We calculated the maximum shift of a host atom and outward shift of the neighbours of 10 point defects in crystals that contain hafnium with PBEsol in VASP. The table gives the values.

```json
[
  {"crystal": "Hf6Ga2Fe", "crystal structure": "P-62m", "defect": "Ga-on-Hf antisite (13-fold site), cell of 27 atoms", "max. shift of a host atom (Å)": 0.1, "mean outward shift of neighbours (Å)": 0.00},
  {"crystal": "Ba2ZrHfO6", "crystal structure": "P4/mmm", "defect": "Zr vacancy, cell of 39 atoms", "max. shift of a host atom (Å)": 0.2, "mean outward shift of neighbours (Å)": 0.10},
  {"crystal": "Zr3HfN4", "crystal structure": "Pm-3m", "defect": "Hf-on-Zr antisite, cell of 32 atoms", "max. shift of a host atom (Å)": 0.0, "mean outward shift of neighbours (Å)": -0.04},
  {"crystal": "HfTiSi4", "crystal structure": "F222", "defect": "Ti-on-Si antisite (10-fold site), cell of 36 atoms", "max. shift of a host atom (Å)": 0.2, "mean outward shift of neighbours (Å)": 0.02},
  {"crystal": "HfNi5", "crystal structure": "F-43m", "defect": "Ni vacancy (16-fold site), cell of 23 atoms", "max. shift of a host atom (Å)": 0.0, "mean outward shift of neighbours (Å)": 0.01},
  {"crystal": "Zr2HfN3", "crystal structure": "P-3m1", "defect": "Hf vacancy, cell of 23 atoms", "max. shift of a host atom (Å)": 0.1, "mean outward shift of neighbours (Å)": 0.11},
  {"crystal": "HfSeS", "crystal structure": "–", "defect": "Hf vacancy, sheet, cell of 35 atoms", "max. shift of a host atom (Å)": 0.4, "mean outward shift of neighbours (Å)": 0.17},
  {"crystal": "HfTi3O8", "crystal structure": "Cmmm", "defect": "O vacancy (site 3 of 3), cell of 23 atoms", "max. shift of a host atom (Å)": 0.4, "mean outward shift of neighbours (Å)": 0.37},
  {"crystal": "Hf2Ti3CN4", "crystal structure": "R3m", "defect": "N-on-C antisite, cell of 40 atoms", "max. shift of a host atom (Å)": 0.0, "mean outward shift of neighbours (Å)": 0.01},
  {"crystal": "HfTiO4", "crystal structure": "C2/m", "defect": "O vacancy (site 2 of 4), cell of 35 atoms", "max. shift of a host atom (Å)": 0.1, "mean outward shift of neighbours (Å)": 0.01}
]
```

Crystals with a larger maximum shift of a host atom mostly had a larger outward shift of the neighbours as well. Against this tendency, the Ga-on-Hf antisite in Hf6Ga2Fe had a larger maximum shift of a host atom than the Ni vacancy in HfNi5 (0.1 Å against 0.0 Å) but an outward shift of the neighbours that was smaller (0.00 Å against 0.01 Å). The Ti-on-Si antisite in HfTiSi4 and the Hf vacancy in Zr2HfN3 were a further exception: the Ti-on-Si antisite in HfTiSi4 had the larger maximum shift of a host atom of the two (0.2 Å against 0.1 Å), yet its outward shift of the neighbours was smaller than that of the Hf vacancy in Zr2HfN3 (0.02 Å against 0.11 Å). The outward shift of the neighbours ranged from -0.04 Å for the Hf-on-Zr antisite in Zr3HfN4 to 0.37 Å for the O vacancy in HfTi3O8, so these two crystals had the smallest and the largest outward shift of the neighbours in the set. Among the crystals in the table, 3 contain oxygen. Their mean outward shift of the neighbours came to 0.16 Å, while the remaining crystals averaged 0.04 Å.